## Results for crystals of three elements: density of states near the Fermi level and formation energy

We calculate the density of states near the Fermi level and formation energy of 13 crystals of three elements with PBEsol, using VASP, and collect the values in the table below. We take the mean atomic mass directly from the formula rather than from the calculations.

| crystal | structure | DOS within 0.2 eV of the Fermi level (states/eV per atom) | mean atomic mass (u) | formation energy (eV/atom) |
|---|---|---|---|---|
| HfV3N4 | Pm-3m | 0.82 | 48.42 | -1.3091 |
| Ti4TaC5 | I4/mmm | 0.22 | 43.25 | -0.9008 |
| Nb4C3N | Pm-3m | 0.37 | 52.71 | -0.7848 |
| BaMg4Si3 | P4/mmm | 0.20 | 39.85 | -0.3021 |
| Zn3Pt3Sn2 | P-6m2 | 0.35 | 127.35 | -0.2771 |
| K4CuP2 | R-3m | 0.55 | 40.27 | -0.2478 |
| YGaRh3 | cubic perovskite | 0.98 | 93.47 | -0.1150 |
| Ag5PBr2 | R-3m | 0.18 | 91.27 | -0.0326 |
| AgAu4Sb | P-6m2 | 0.30 | 169.59 | 0.0397 |
| GaAuTe2 | I4/mcm | 0.58 | 130.47 | 0.1061 |
| In4SiPb | R3m | 0.42 | 115.76 | 0.1777 |
| PtRhIr2 | P4/mmm | 1.22 | 170.61 | 0.2617 |
| GePb2C2 | R3m | 0.20 | 102.21 | 0.8658 |

The formation energy ranges from -1.3091 eV/atom for HfV3N4 to 0.8658 eV/atom for GePb2C2. On the whole, the mean atomic mass rises with the formation energy, with some exceptions. GePb2C2 and AgAu4Sb go against this tendency: GePb2C2 has the higher formation energy (0.8658 eV/atom against 0.0397 eV/atom), yet its mean atomic mass is lower (102.21 u against 169.59 u).